# Calculated maximum gap near the Fermi level and maximum shift of a host atom of hydrogen interstitials

The following values of maximum gap near the Fermi level and maximum shift of a host atom were calculated for 7 hydrogen interstitials with r2SCAN, using GPAW.

```
crystal    crystal structure                            defect  max. gap near the Fermi level (eV)  max. shift of a host atom (Å)
AlF3               ReO3 type  H interstitial, cell of 33 atoms                                 4.7                          0.010
BaSr3F8                Pm-3m  H interstitial, cell of 25 atoms                                 3.9                          0.015
Al6SbAs4P               C222  H interstitial, cell of 25 atoms                                 1.7                          0.420
Al2GaAs3                P3m1  H interstitial, cell of 25 atoms                                 1.5                          0.398
Ga2Te5                  I4/m  H interstitial, cell of 29 atoms                                 1.1                          0.348
ZrSnS4                  Imma  H interstitial, cell of 25 atoms                                 0.7                          0.186
WO3                ReO3 type  H interstitial, cell of 33 atoms                                 0.5                          0.004
```

The maximum shift of a host atom and the maximum gap near the Fermi level show no clear relation in this table. The H interstitial in Al6SbAs4P shows the largest maximum shift of a host atom, 0.420 Å, while the H interstitial in WO3 shows the smallest maximum shift of a host atom, 0.004 Å.